Maximum gap near the Fermi level and defect formation energy of arsenic vacancies in crystals that contain arsenic

The table below lists the maximum gap near the Fermi level and defect formation energy of 12 arsenic vacancies in crystals that contain arsenic, as calculated with PBEsol in VASP 6.6.1.

| crystal | crystal structure | defect | max. gap near the Fermi level (eV) | defect formation energy (eV) |
|---|---|---|---|---|
| TiCoAs | half-Heusler | As vacancy, cell of 23 atoms | 0.39 | 5.696 |
| Al5SbAs4 | I-4m2 | As vacancy (site 2 of 2), cell of 29 atoms | 0.36 | 4.004 |
| Al5GaAs6 | P3m1 | As vacancy (site 1 of 6), cell of 35 atoms | 0.38 | 3.815 |
| Al4SbAs2P | I-4 | As vacancy (site 1 of 2), cell of 31 atoms | 0.21 | 3.602 |
| Al4In2As3P3 | Cm | As vacancy (next to 3 Al and 1 In), cell of 35 atoms | 0.71 | 3.501 |
| AlGaAsP | R3m | As vacancy, cell of 27 atoms | 0.89 | 3.416 |
| Al2AsP | Cm | As vacancy, −3.6% biaxial strain in the (11-20) plane, cell of 35 atoms | 0.60 | 3.079 |
| AlAs | Cmc2_1 | As vacancy, −1% biaxial strain in the (10-10) plane, cell of 31 atoms | 0.54 | 2.952 |
| Al3Tl3SbAs2P3 | P31m | As vacancy, cell of 35 atoms | 0.27 | 2.776 |
| Al2Ga3In2As7 | Cm | As vacancy (next to 2 Ga and 2 In), cell of 27 atoms | 0.33 | 2.531 |
| In4AsP3 | Amm2 | As vacancy, cell of 31 atoms | 0.42 | 2.381 |
| As2Se3 | – | As vacancy, sheet, cell of 29 atoms | 0.89 | 1.283 |

No consistent connection is found between the maximum gap near the Fermi level and the defect formation energy of the crystals listed. The As vacancy in TiCoAs is found to have the highest defect formation energy in the table (5.696 eV), while the As vacancy in As2Se3 has the lowest (1.283 eV). For the defect energies, neutral defects were assumed, and atoms were taken as exchanged with the pure elements.